### Calculated elastic constant C11, volume per atom and transverse speed of sound for crystals that contain zinc

The elastic constant C11, volume per atom and transverse speed of sound shown here were calculated for 10 crystals that contain zinc with CP2K at the optB88-vdW level. The mean atomic masses were not computed but derived from the formulas.

| crystal | structure | C11 (GPa) | mean atomic mass (u) | volume per atom (Å³) | transverse speed of sound (km/s) |
|---|---|---|---|---|---|
| HfZn | CsCl type | 142.8 | 121.94 | 18.02 | 2.0 |
| NbZn3 | Cu3Au type | 190.1 | 72.26 | 15.41 | 3.0 |
| YZn | CsCl type | 92.2 | 77.14 | 22.74 | 2.4 |
| ZnS | rock salt | 141.7 | 48.72 | 16.78 | 3.1 |
| KZnBi | P4/nmm | 36.0 | 104.49 | 31.76 | 1.3 |
| ZnGeP2 | I-42d | 116.3 | 49.99 | 20.82 | 3.3 |
| Zn3HgSeS3 | P3m1 | 88.7 | 71.49 | 22.78 | 2.1 |
| ZrZn | CsCl type | 131.9 | 78.30 | 18.73 | 2.4 |
| TiZn3 | Cu3Au type | 125.3 | 61.00 | 15.21 | 2.5 |
| ZnS | zinc blende | 96.3 | 48.72 | 20.30 | 2.8 |

At 190.1 GPa, the elastic constant C11 of NbZn3 is the highest in the table. At 36.0 GPa, that of KZnBi is the lowest. A higher elastic constant C11 tends to come with a smaller volume per atom. Compare HfZn and TiZn3. With 142.8 GPa, the elastic constant C11 of HfZn is higher than the 125.3 GPa of TiZn3, yet its volume per atom, 18.02 Å³, is larger than 15.21 Å³.